Calculations with r2SCAN in GPAW supply the lattice parameter a and formation energy of 8 crystals of space group Pm-3m that contain nitrogen, which the following table sets side by side.

```
crystal,a (Å),formation energy (eV/atom)
Al3InN4,4.255,-0.780
Ga3AlN4,4.192,-0.485
ScAl3N4,4.194,-1.445
Nb4CN3,4.424,-1.016
Y3InN4,4.844,-1.442
Ta4CN3,4.415,-0.902
YAl3N4,4.361,-1.080
Ti3AlN,4.117,-1.027
```

Between Ti3AlN, at 4.117 Å, and Y3InN4, at 4.844 Å, lie the lattice parameters a of all the other crystals. We find no obvious pattern linking the formation energy to the lattice parameter a across the table. The mean lattice parameter a reaches 4.224 Å in the 5 crystals that contain aluminium and 4.561 Å in the remaining crystals.